This table gathers calculated effective hole mass, effective electron mass and volume per atom for 9 crystals that contain silicon. The calculations were done in Quantum ESPRESSO with PBEsol.

| crystal | structure | hole mass (mₑ) | electron mass (mₑ) | volume per atom (Å³) |
|---|---|---|---|---|
| ZnCdSi2As4 | I-4 | 0.15 | 0.06 | 22.563 |
| Si5Sn3 | P-43m | 0.16 | 0.17 | 25.029 |
| Si3Ge | R3m | 0.18 | 0.26 | 20.614 |
| TiSiC2 | P-4m2 | 1.19 | 0.50 | 11.621 |
| SiO2 | rutile | 1.23 | 0.44 | 7.865 |
| Si2SnPbO8 | Cmmm | 1.43 | 0.22 | 10.340 |
| Mg2SiGeN4 | P2_1 | 1.59 | 0.31 | 11.210 |
| Zr2SiGeO8 | Imm2 | 1.74 | 0.49 | 10.697 |
| Mg2SiO4 | Pnma | 2.12 | 0.41 | 10.408 |

On the whole, the effective hole mass goes down as the volume per atom goes up: where the volume per atom is larger, the effective hole mass tends to be smaller. Not every pair fits. Zr2SiGeO8 has a volume per atom of 10.697 Å³ and SiO2 one of 7.865 Å³, so the volume per atom of Zr2SiGeO8 is larger, but the effective hole mass of Zr2SiGeO8 is larger: 1.74 mₑ, compared with 1.23 mₑ for SiO2.